This section turns to 11 single layers, whose band gap and energy above the bulk were computed with PBE+D3(BJ) as implemented in VASP and are listed in the table that follows.

| crystal | band gap (eV) | energy above the bulk (J/m²) |
|---|---|---|
| HfTiSe4 | 0.0 | 0.48 |
| SnPbO2 | 2.5 | 0.46 |
| MnInBiTe4 | 0.0 | 0.46 |
| ZrMo2S6 | 0.0 | 0.54 |
| BiSb3Te5S | 0.5 | 0.61 |
| Al2GePbI2 | 0.0 | 0.32 |
| AlGaO3 | 1.5 | 0.70 |
| Mo3SnTe8 | 0.0 | 0.58 |
| Bi2Sb2Te2Se3S | 1.0 | 0.40 |
| InSbTe2S | 0.4 | 0.39 |
| LaYGeI2 | 0.3 | 0.25 |

The band gap offers little guidance as to the energy above the bulk here, since the two show no clear connection across the table.